## Antimony-doped crystals: substitution energy, density of states near the Fermi level and distance to the site's neighbours

The table below lists the substitution energy, density of states near the Fermi level and distance to the site's neighbours of 10 antimony-doped crystals. I calculated all values with r2SCAN in VASP.

```
crystal   crystal structure                      defect  substitution energy (eV)  DOS within 0.4 eV of the Fermi level (states/eV per atom)  mean distance to neighbours (Å)
CaAu2Ge2             I4/mmm  Sb-doped, cell of 25 atoms                     0.015                                                       0.28                             2.83
TiPdGe                P-62m  Sb-doped, cell of 27 atoms                     0.447                                                       0.55                             2.70
PdSe2                  Pa-3  Sb-doped, cell of 24 atoms                    -0.350                                                       0.53                             2.63
NbCr2           cubic Laves  Sb-doped, cell of 24 atoms                    -0.341                                                       0.93                             2.62
CdSnSe2              P4/mmm  Sb-doped, cell of 32 atoms                     1.514                                                       0.17                             2.94
PtSn2              fluorite  Sb-doped, cell of 24 atoms                     0.449                                                       0.36                             2.83
La2BiO2              I4/mmm  Sb-doped, cell of 25 atoms                    -0.126                                                       0.16                             3.93
Cu2PS4                I-42m  Sb-doped, cell of 56 atoms                     1.104                                                       0.69                             2.37
Si2GeC                 P3m1  Sb-doped, cell of 36 atoms                     1.900                                                       0.19                             2.46
Ru                      hcp  Sb-doped, cell of 36 atoms                     0.888                                                       0.82                             2.75
```

The substitution energies range from -0.350 eV for Sb-doped PdSe2 up to 1.900 eV for Sb-doped Si2GeC. In this table I find no clear connection between the substitution energy and the density of states near the Fermi level.

Each defect is neutral, and its energy is given for atoms exchanged with the pure elements.